The table below lists the minimum direct gap, volume per atom and density of 9 crystals that contain barium. All values were calculated with rSCAN in GPAW 26.7.0.

| crystal | structure | minimum direct gap (eV) | volume per atom (Å³) | density (g/cm³) |
|---|---|---|---|---|
| BaSnO3 | cubic perovskite | 2.1 | 14.05 | 7.2 |
| Ba2MgWO6 | Fm-3m | 3.4 | 13.39 | 7.2 |
| BaZrO3 | cubic perovskite | 3.9 | 14.79 | 6.2 |
| BaO | rock salt | 2.4 | 21.52 | 5.9 |
| BaZrAl2O6 | I-42m | 3.4 | 10.77 | 5.8 |
| BaCu2S2 | I4/mmm | 0.7 | 19.24 | 5.7 |
| BaF2 | fluorite | 7.4 | 19.85 | 4.9 |
| BaSe | rock salt | 2.5 | 36.92 | 4.9 |
| BaC2 | I4/mmm | 2.6 | 23.18 | 3.9 |

As a general tendency, the density and the volume per atom move in opposite directions: crystals whose density is higher usually have a smaller volume per atom. This does not hold for BaSnO3 and BaZrAl2O6. Although BaSnO3 has the higher density of the two (7.2 g/cm³ against 5.8 g/cm³), its volume per atom is larger, at 14.05 Å³ against 10.77 Å³. Comparing BaSnO3 with BaZrAl2O6, the volume per atom alone would suggest a lower density for BaSnO3. Its atoms, however, are heavier on average, at 61 u compared with 38 u. As density equals mean atomic mass over volume per atom, this makes BaSnO3 the denser crystal. A similar density does not mean a similar volume per atom here. The density is 5.9 g/cm³ for BaO and 5.8 g/cm³ for BaZrAl2O6, while the volume per atom is 21.52 Å³ and 10.77 Å³. Taken together, the 5 crystals in the table that contain oxygen have a mean density of 6.5 g/cm³. For the other crystals, the mean is 4.9 g/cm³.